## Minimum direct gap and ionisation energy in films with (100) faces

The table lists minimum direct gap and ionisation energy for 8 films with (100) faces. All values were calculated with optB88-vdW in SIESTA. Structure relaxation was done separately, with PBE.

| crystal | crystal structure | film | minimum direct gap (eV) | ionisation energy (eV) |
|---|---|---|---|---|
| In2SbAs(100) | P-4m2 | 11.4 Å | 0.38 | 4.7 |
| HfGeO4(100) | Cmmm | 13.1 Å | 0.86 | 8.0 |
| Cd5TeSe4(100) | I-4m2 | 6.7 Å | 1.32 | 5.5 |
| BaLaGaO4(100) | I4mm | 7.9 Å | 2.05 | 4.4 |
| SiGeO4(100) | Cmmm | 6.1 Å | 2.88 | 8.3 |
| HfO2(100) | P4_2/nmc | 9.0 Å | 3.30 | 5.2 |
| SrCaH4(100) | Pmn2_1 | 5.6 Å | 3.59 | 4.5 |
| Si2CN4(100) | Aea2 | 8.3 Å | 3.68 | 6.7 |

The largest minimum direct gap belongs to Si2CN4(100) (3.68 eV). The smallest minimum direct gap belongs to In2SbAs(100) (0.38 eV). Knowing the minimum direct gap of a crystal here does not help predict its ionisation energy.